## Calculated densities of states near the Fermi level of crystals of space group I4/mmm that contain nitrogen

For 11 crystals of space group I4/mmm that contain nitrogen, the table gives the densities of states near the Fermi level as we calculate them with PBE, using FLEUR MaX-R8.1. We relax the crystal structures with PBEsol before these calculations. The mean atomic mass does not come from the calculations: it follows from the formula.

```
crystal     DOS within 0.2 eV of the Fermi level (states/eV per atom)  mean atomic mass (u)
HfTa2Nb2N5                                                       0.36                  79.6
Hf2TiN2O                                                         0.47                  74.8
HfNb2N3                                                          0.41                  67.7
Zr2HfN3                                                          0.31                  67.2
Zr3HfN4                                                          0.31                  63.5
Hf2Ti2VN5                                                        0.48                  57.4
HfTi2CN2                                                         0.37                  52.4
Ti2NbN3                                                          0.42                  38.4
YSc4N5                                                           0.02                  33.9
Ti2VCN2                                                          0.40                  31.1
Ti5C2N3                                                          0.34                  30.5
```

The density of states near the Fermi level is highest for Hf2Ti2VN5, at 0.48 states/eV per atom, and lowest for YSc4N5, at 0.02 states/eV per atom. In this table, density of states near the Fermi level and mean atomic mass show no clear relation. The mean density of states near the Fermi level comes to 0.41 states/eV per atom for the 6 crystals that contain titanium and to 0.28 states/eV per atom for the others.